Crystals of space group Pmm2 that contain arsenic and their calculated lattice parameter a, band gap and minimum optical phonon frequency

The table below lists 10 crystals of space group Pmm2 that contain arsenic with their lattice parameter a, band gap and minimum optical phonon frequency. All of these values come from r2SCAN calculations run in the unnamed code.

| crystal | a (Å) | band gap (eV) | min. optical phonon at Γ (cm⁻¹) |
|---|---|---|---|
| Al5GaAs6 | 4.0165 | 1.8 | 64.72 |
| Al3GaAsP3 | 3.9057 | 1.7 | 90.93 |
| Al3InAs4 | 4.0839 | 1.7 | 64.91 |
| Al5InAs6 | 4.0623 | 1.6 | 55.20 |
| AlGaIn2AsP3 | 4.0510 | 1.5 | 67.86 |
| Ga4SbAs2P | 4.0504 | 0.7 | 62.93 |
| AlGaSbAs | 4.1846 | 0.5 | 74.56 |
| GaIn3As4 | 4.2377 | 0.2 | 51.24 |
| Ga4BiSbAs2 | 4.2047 | 0.0 | 45.18 |
| Ga2In2Sb3As | 4.3920 | 0.0 | 41.47 |

The lattice parameter a and the band gap mostly pull in opposite directions here. Where the lattice parameter a is larger, the band gap is usually smaller. Not every pair fits. For Al3InAs4 the lattice parameter a is 4.0839 Å and for Ga4SbAs2P it is 4.0504 Å, so Al3InAs4 is ahead there. Its band gap, however, is larger: 1.7 eV for Al3InAs4, 0.7 eV for Ga4SbAs2P.

Of all the crystals here, Ga2In2Sb3As has the largest lattice parameter a, at 4.3920 Å, and Al3GaAsP3 has the smallest, at 3.9057 Å. A quick split helps here: the 6 crystals that contain aluminium come to 4.0507 Å in mean lattice parameter a, the others to 4.2212 Å.